# Calculated minimum optical phonon frequency and refractive index of crystals that contain beryllium

In the table that follows, each of 9 crystals that contain beryllium is listed with its minimum optical phonon frequency and refractive index, as calculated in Quantum ESPRESSO 7.5 with PBEsol.

| crystal | min. optical phonon at Γ (cm⁻¹) | long-wavelength refractive index |
|---|---|---|
| BeSe (NiAs type) | -168 | 3.45 |
| BeS (NiAs type) | -171 | 3.05 |
| Zn2BeS3 (P3m1) | 66 | 2.41 |
| CaBe2N2 (P-3m1) | 260 | 2.39 |
| MgBeSe2 (P3m1) | 67 | 2.36 |
| BeS (wurtzite) | 156 | 2.32 |
| BeGeN2 (I-42d) | 256 | 2.30 |
| BeSiN2 (Pna2_1) | 287 | 2.14 |
| BeO (P4_2/mnm) | 181 | 1.74 |

The minimum optical phonon frequency is highest for BeSiN2, at 287 cm⁻¹, and lowest for BeS (NiAs type), at -171 cm⁻¹. As a rule, though not without exceptions, a higher minimum optical phonon frequency goes together with a lower refractive index in this table. CaBe2N2 and BeS (wurtzite) go against this tendency. CaBe2N2 has the higher minimum optical phonon frequency (260 cm⁻¹ against 156 cm⁻¹), yet its refractive index is higher: 2.39 against 2.32. If we split the table, the 3 crystals that contain nitrogen come to a mean minimum optical phonon frequency of 268 cm⁻¹, and the remaining ones to 22 cm⁻¹. The table reports phonon frequencies, and the negative ones deserve a word of explanation. By convention they mark imaginary frequencies, which show that the structure would not remain stable in this form.